The table below lists the elastic constant C12, elastic constant C44 and longitudinal speed of sound of 10 crystals that contain arsenic, all calculated with GFN1-xTB in tblite.

| crystal | structure | C12 (GPa) | C44 (GPa) | longitudinal speed of sound (km/s) |
|---|---|---|---|---|
| Al2GaAsP2 | I-4m2 | 30 | 45.06 | 5.89 |
| Ga2In3As4P | R3m | 44 | 10.15 | 3.93 |
| Ga5InSbAs5 | P3m1 | 44 | 19.64 | 4.15 |
| In7As6P | R3 | 46 | 11.96 | 3.65 |
| Ga4SbAsP2 | I-42m | 49 | 39.67 | 4.78 |
| AlGa7As6N2 | R3 | 51 | 35.68 | 4.43 |
| Al4As3P | I-42m | 55 | 41.78 | 5.59 |
| AlB3AsP3 | P3m1 | 56 | 56.29 | 8.34 |
| Al4As2PN | I-4 | 58 | 47.97 | 5.99 |
| BAs | rock salt | 92 | 70.88 | 6.61 |

The two ends of the range in elastic constant C44 are marked by BAs, with 70.88 GPa, and by Ga2In3As4P, with 10.15 GPa. In these crystals, a higher longitudinal speed of sound generally goes along with a higher elastic constant C44.

Comparing Ga2In3As4P with In7As6P shows a departure from the tendency: Ga2In3As4P has the higher longitudinal speed of sound (3.93 km/s versus 3.65 km/s) but the lower elastic constant C44 (10.15 GPa versus 11.96 GPa). Averaged over the 3 crystals that contain indium, the elastic constant C44 is 13.92 GPa, compared with 48.19 GPa for the others.